For 8 crystals of space group P-3m1 that contain iodine, we calculated the band gap, effective electron mass and formation energy. The calculations used r2SCAN and were carried out in VASP 6.6.1. No calculation was needed for the mean atomic mass. The chemical formula fixes it.

| crystal | band gap (eV) | mean atomic mass (u) | electron mass (mₑ) | formation energy (eV/atom) |
|---|---|---|---|---|
| KTlI2 | 3.422 | 124 | 0.39 | -1.33 |
| Li6I3N | 2.509 | 44 | 0.39 | -1.06 |
| Rb2AgI3 | 2.942 | 110 | 0.34 | -1.31 |
| K2AgI3 | 3.060 | 94 | 0.33 | -1.31 |
| Cs3As2I9 | 1.543 | 121 | 0.27 | -1.09 |
| Na2AgI3 | 3.119 | 89 | 0.27 | -1.19 |
| Cs3SnPb2I9 | 1.258 | 138 | 0.16 | -1.27 |
| Cs3Sn2PbI9 | 0.847 | 132 | 0.13 | -1.24 |

- There is a clear tendency here. The band gap is usually larger when the effective electron mass is larger.
- Compare Li6I3N with Na2AgI3. The effective electron mass is 0.39 mₑ for Li6I3N and 0.27 mₑ for Na2AgI3. The band gap is 2.509 eV for Li6I3N and 3.119 eV for Na2AgI3. So Li6I3N has the larger effective electron mass but the smaller band gap.
- Moving one element down its group yields the series Na2AgI3 0.27 mₑ, K2AgI3 0.33 mₑ, Rb2AgI3 0.34 mₑ. The effective electron mass goes up every time.
- Among the crystals, 3 contain caesium. Their mean effective electron mass is 0.19 mₑ, compared with 0.34 mₑ for the others.